For 11 films with (10-10) faces we calculated the density of states near the Fermi level and work function with PBE, using CP2K, and the results are collected in the table below. We took structures that had already been relaxed with PBEsol.

```
crystal         crystal structure                     film  DOS within 0.2 eV of the Fermi level (states/eV per atom)  work function (eV)
LuY(10-10)                   R-3m                    7.0 Å                                                      1.931                3.09
TiN(10-10)              NiAs type                    7.6 Å                                                      0.387                3.10
LaInPd2(10-10)           P6_3/mmc                   12.0 Å                                                      0.613                3.21
HfNbC2(10-10)                R-3m                    3.7 Å                                                      0.302                3.26
TiS(10-10)              NiAs type                   11.1 Å                                                      0.831                3.89
Hf2TiN3(10-10)              P-3m1                   10.8 Å                                                      0.367                3.99
CoSn(10-10)                P6/mmm                   12.1 Å                                                      0.781                4.20
AlNi(10-10)                  R-3m                    5.5 Å                                                      0.716                4.45
Cu5Pt(10-10)                P-3m1                    6.8 Å                                                      0.397                4.83
Hf3Ta(10-10)                    –  11 Å, Ta at the surface                                                      1.462                4.92
Re2N(10-10)              P6_3/mmc                    9.8 Å                                                      0.539                5.45
```

Across the table, the work function ranges from 3.09 eV for LuY(10-10) to 5.45 eV for Re2N(10-10). Across this set, knowing the work function of a crystal says little about its density of states near the Fermi level. A similar work function, 3.09 eV for LuY(10-10) and 3.10 eV for TiN(10-10), does not mean a similar density of states near the Fermi level here: the values are 1.931 states/eV per atom and 0.387 states/eV per atom.